## Calculated transverse speed of sound, mean nearest-neighbour distance and elastic constant C12 for crystals that contain tin

The table below lists the transverse speed of sound, mean nearest-neighbour distance and elastic constant C12 of 15 crystals that contain tin, all calculated with r2SCAN in the unnamed plane-wave code.

| crystal | transverse speed of sound (km/s) | mean nearest-neighbour distance (Å) | C12 (GPa) |
|---|---|---|---|
| AgPdSnSb (P3m1) | 1.64 | 2.7504 | 76.80 |
| Cu3Ag3Sn2 (P-6m2) | 1.87 | 2.7902 | 82.67 |
| MgSn2Sb2 (R-3m) | 2.07 | 2.9726 | 28.93 |
| SnSb (rock salt) | 2.12 | 3.0685 | 20.08 |
| PdSnH6 (R-3) | 2.21 | 1.7105 | −15.19 |
| SnPb2S3 (P-3m1) | 2.21 | 2.9493 | 30.10 |
| ZnNiSn2 (P-3m1) | 2.24 | 2.5666 | 67.16 |
| SnAs (rock salt) | 2.32 | 2.8742 | 32.85 |
| Cd2SnO4 (spinel) | 2.42 | 2.0712 | 125.20 |
| IrSn (P6/mmm) | 2.57 | 2.7275 | 132.72 |
| Zr5Sn3 (P6_3/mcm) | 2.84 | 2.9150 | 100.68 |
| MoSn2 (P6_222) | 2.92 | 2.8973 | 69.90 |
| CoSn (P6/mmm) | 3.03 | 2.5896 | 109.41 |
| CdSnO3 (R3c) | 3.26 | 2.0814 | 152.42 |
| SnO2 (P4_2/mnm) | 3.77 | 2.0590 | 174.60 |

There is a general tendency for the transverse speed of sound to be higher where the elastic constant C12 is higher. This does not hold for AgPdSnSb compared with PdSnH6. With a higher elastic constant C12, 76.80 GPa versus −15.19 GPa, AgPdSnSb nonetheless has a lower transverse speed of sound, 1.64 km/s versus 2.21 km/s.